Crystals of space group P3m1: band gap and effective electron mass

We calculate the band gap and effective electron mass of 10 crystals of space group P3m1 with LDA in GPAW and collect the values in the table below. We take the crystal structures from an earlier relaxation with PBEsol. The mean atomic mass does not come from the calculations. It follows from the formula.

| crystal | band gap (eV) | electron mass (mₑ) | mean atomic mass (u) |
|---|---|---|---|
| ZnBe3Se2S2 | 3.1 | 0.27 | 39.31 |
| Zn2Be2SeS3 | 2.8 | 0.24 | 40.49 |
| MgZnSe2 | 1.5 | 0.12 | 61.91 |
| Al6AsP5 | 1.2 | 0.31 | 32.64 |
| MgZn3O4 | 1.1 | 0.20 | 35.56 |
| ZrSi5C6 | 0.9 | 0.76 | 25.31 |
| Zn3CdTe4 | 0.8 | 0.07 | 102.37 |
| MgCd2Te2Se | 0.7 | 0.08 | 97.22 |
| Mg7CdTe2S6 | 0.6 | 0.24 | 45.63 |
| Al3Sb2As | 0.3 | 0.08 | 66.56 |

The table shows a tendency for the effective electron mass to decrease as the mean atomic mass increases. Zn2Be2SeS3 breaks the pattern relative to MgZn3O4. Its mean atomic mass is higher (40.49 u against 35.56 u), and still its effective electron mass is larger (0.24 mₑ against 0.20 mₑ). ZrSi5C6 has the largest effective electron mass in the table, 0.76 mₑ, and Zn3CdTe4 the smallest, 0.07 mₑ.